# Formation energy, volume per atom and elastic constant C11 for a set of crystals that contain nitrogen

This table holds calculated values of the formation energy, volume per atom and elastic constant C11 for 18 crystals that contain nitrogen, obtained with LDA in SIESTA.

| crystal | structure | formation energy (eV/atom) | volume per atom (Å³) | C11 (GPa) |
|---|---|---|---|---|
| Zr2BrN2Cl | R3m | -2.29 | 17.29 | 189 |
| YInN2 | P4/mmm | -1.23 | 13.40 | 332 |
| Ca2MgAsN | P4/mmm | -1.33 | 18.36 | 177 |
| CdAgN | P-6m2 | 0.38 | 17.28 | 125 |
| YAlN2 | R-3m | -1.88 | 11.10 | 362 |
| NaN3 | R-3m | -0.47 | 13.42 | 40 |
| NbVN2 | P-3m1 | -1.67 | 9.42 | 538 |
| BN | wurtzite | -1.83 | 5.82 | 1005 |
| Zr3CN | R3c | -1.34 | 14.36 | 338 |
| B2PN | R3m | -0.60 | 8.60 | 468 |
| MgSiN2 | P3m1 | -1.33 | 10.69 | 305 |
| LiAgSnN2 | P-4m2 | 0.01 | 13.54 | 200 |
| Ni2NCl | P-4m2 | -0.23 | 11.93 | 220 |
| LiAgGeN2 | P-4m2 | -0.10 | 11.70 | 215 |
| B2AsN | P-4m2 | -0.24 | 9.30 | 462 |
| Pt2NCl | P-4m2 | -0.01 | 14.65 | 234 |
| ZrPbN2 | R-3m | -1.12 | 14.34 | 332 |
| HfN | NiAs type | -2.39 | 11.14 | 575 |

BN has the highest elastic constant C11 in the table, 1005 GPa, and NaN3 has the lowest, 40 GPa. Where the volume per atom is larger, the elastic constant C11 is mostly lower. An exception is Zr3CN: its volume per atom of 14.36 Å³ is larger than that of LiAgGeN2 (11.70 Å³), while its elastic constant C11 of 338 GPa is higher than that of LiAgGeN2 (215 GPa). The mean elastic constant C11 is 645 GPa among the 3 crystals that contain boron and 279 GPa among the others.